Tabulated density of states near the Fermi level and defect formation energy for point defects in crystals that contain antimony

Each of the 7 point defects in crystals that contain antimony in the table has been treated with rev-vdW-DF2 in Quantum ESPRESSO 7.5, and the density of states near the Fermi level and defect formation energy given there are the results of these calculations.

<table>
<tr><th>crystal</th><th>crystal structure</th><th>defect</th><th>DOS within 0.4 eV of the Fermi level (states/eV per atom)</th><th>defect formation energy (eV)</th></tr>
<tr><td>GaBSbN</td><td>R3m</td><td>B-on-Ga antisite, cell of 28 atoms</td><td>0.20</td><td>2.09</td></tr>
<tr><td>ZrWSb2Cl2</td><td>P-6m2</td><td>W-on-Sb antisite, cell of 24 atoms</td><td>0.31</td><td>1.32</td></tr>
<tr><td>ScGeSbSe4</td><td>R3m</td><td>Se vacancy (next to 3 Ge), cell of 27 atoms</td><td>0.36</td><td>2.42</td></tr>
<tr><td>GaGe2SbTe5</td><td>P3m1</td><td>Ge-on-Te antisite (next to 3 Sb), cell of 36 atoms</td><td>0.37</td><td>0.80</td></tr>
<tr><td>AlBiSb2Te5</td><td>P3m1</td><td>Te vacancy (site 3 of 5), cell of 35 atoms</td><td>0.42</td><td>1.35</td></tr>
<tr><td>PtGeSb2Te5</td><td>P3m1</td><td>Sb vacancy (site 2 of 2), cell of 35 atoms</td><td>0.48</td><td>-0.41</td></tr>
<tr><td>Ni2SbTe2</td><td>P6_3/mmc</td><td>H interstitial, cell of 31 atoms</td><td>0.53</td><td>0.79</td></tr>
</table>

Within this set, the H interstitial in Ni2SbTe2 shows the highest density of states near the Fermi level and the B-on-Ga antisite in GaBSbN the lowest. Where the density of states near the Fermi level is higher, the defect formation energy is usually lower. Counter to this trend, the density of states near the Fermi level of the Se vacancy in ScGeSbSe4 (0.36 states/eV per atom) is higher than that of the B-on-Ga antisite in GaBSbN (0.20 states/eV per atom), and yet the defect formation energy of the Se vacancy in ScGeSbSe4 (2.42 eV) is higher than that of the B-on-Ga antisite in GaBSbN (2.09 eV). A mean density of states near the Fermi level of 0.45 states/eV per atom holds for the 4 crystals that contain tellurium, and one of 0.29 states/eV per atom for all other entries.

Each defect is taken as neutral, and its energy is stated for atoms exchanged with the pure elements.